Table of band gap, electron affinity and ionisation energy for single layers that contain tellurium

The table lists the band gap, electron affinity and ionisation energy of 12 single layers that contain tellurium, calculated with LAK in VASP. Geometries were taken from a prior relaxation with PBE.

```
crystal,band gap (eV),electron affinity (eV),ionisation energy (eV)
WMoTe4,1.18,3.58,4.759
WMoTe2S2,1.40,3.61,5.015
InTe,1.90,3.71,5.617
Sb2Te3,0.93,3.98,4.903
BiSb3Te6,0.98,4.14,5.120
Bi2Te3,1.36,4.21,5.571
Bi2Sb2Te3Se3,0.78,4.58,5.364
BiSbTeSe2,1.16,4.60,5.758
Sc4Te3Se3,1.15,4.68,5.832
Bi2Sb2TeSe5,1.08,4.71,5.787
Bi4Te3S3,0.90,4.78,5.681
InBiTeSe2,0.22,5.95,6.165
```

Electron affinity and band gap mostly move in opposite directions in this set. BiSbTeSe2 has a larger electron affinity than Sb2Te3, 4.60 eV against 3.98 eV, but a larger band gap, 1.16 eV against 0.93 eV. This runs against the trend. The 7 crystals that contain bismuth have a mean band gap of 0.93 eV. For the others, the mean is 1.31 eV.